### Crystals that contain phosphorus: elastic constant C13 and shear modulus

All values in the table are calculated results: the elastic constant C13 and shear modulus of 14 crystals that contain phosphorus, obtained with MACE-MPA-0 in MACE.

```
crystal            C13 (GPa)  shear modulus (GPa)
Pt3PO4F3 (R3)           21.2                 15.6
Y4P2S3 (P-6m2)          37.1                 25.2
AlIn4As3P2 (R3m)        37.7                 25.0
ZnAlPSe (R3m)           42.0                 32.6
Li2MnCoP2 (P-4m2)       45.8                 43.9
Ge3Sn3P8 (R-3m)         50.4                 16.9
In2AsP (I-42d)          52.0                 25.2
GaBP2 (P3m1)            62.0                 46.2
Al3P2N (P3m1)           67.4                 39.3
Al2Ga4PN5 (P3m1)        71.4                 70.4
Al2Ga2PN3 (P3m1)        81.8                 71.1
ScRh6AsP3 (P-6)        144.8                 42.4
ZrHf4PC4 (R3m)         146.3                146.7
B2PN (R3m)             146.8                115.1
```

The shear modulus ranges from 15.6 GPa for Pt3PO4F3 up to 146.7 GPa for ZrHf4PC4. Crystals with a higher shear modulus mostly also have a higher elastic constant C13. This does not hold for Y4P2S3 and Ge3Sn3P8, though: the shear modulus of Y4P2S3 is higher (25.2 GPa compared with 16.9 GPa), yet its elastic constant C13 is lower than that of Ge3Sn3P8 (37.1 GPa compared with 50.4 GPa).